**Antimony-doped crystals: distance to the site's neighbours and maximum gap near the Fermi level**

The table below lists the distance to the site's neighbours and maximum gap near the Fermi level of 14 antimony-doped crystals, all calculated with rev-vdW-DF2 in VASP 6.6.1.

```
crystal     crystal structure                      defect  mean distance to neighbours (Å)  max. gap near the Fermi level (eV)
Al2TeSe                  P3m1  Sb-doped, cell of 32 atoms                           2.6536                               0.631
ScGeBiTe4                 R3m  Sb-doped, cell of 28 atoms                           3.0901                               0.634
Mo2Te3Se                 Pmm2  Sb-doped, cell of 24 atoms                           2.7769                               0.349
GeBi2Te4                  R3m  Sb-doped, cell of 28 atoms                           3.1134                               0.303
PbSe                     Cmcm  Sb-doped, cell of 24 atoms                           3.1673                               0.391
W4Te2Se3S3               P3m1  Sb-doped, cell of 36 atoms                           2.8000                               0.295
SnPb3O4                  P4mm  Sb-doped, cell of 32 atoms                           2.1227                               0.910
GeBi4Te7                P-3m1  Sb-doped, cell of 36 atoms                           3.1852                               0.384
Mo2Se3S                  P3m1  Sb-doped, cell of 24 atoms                           2.7651                               0.542
Sc4GeTe7                P-3m1  Sb-doped, cell of 36 atoms                           2.9689                               0.239
Mo2SeS3                 P-6m2  Sb-doped, cell of 36 atoms                           2.8024                               0.453
CdH2O2                  P-3m1  Sb-doped, cell of 45 atoms                           2.3155                               1.371
SiH                     P-3m1  Sb-doped, cell of 36 atoms                           1.7385                               1.499
WTe2                 P6_3/mmc  Sb-doped, cell of 24 atoms                           2.7492                               0.532
```

The distance to the site's neighbours and the maximum gap near the Fermi level tend to move in opposite directions: a larger distance to the site's neighbours mostly goes with a smaller maximum gap near the Fermi level. One case running against this is Sb-doped ScGeBiTe4, whose distance to the site's neighbours (3.0901 Å) exceeds that of Sb-doped Mo2Te3Se (2.7769 Å) while its maximum gap near the Fermi level (0.634 eV) is larger than that of Sb-doped Mo2Te3Se (0.349 eV). The maximum gap near the Fermi level ranges from 0.239 eV for Sb-doped Sc4GeTe7 up to 1.499 eV for Sb-doped SiH.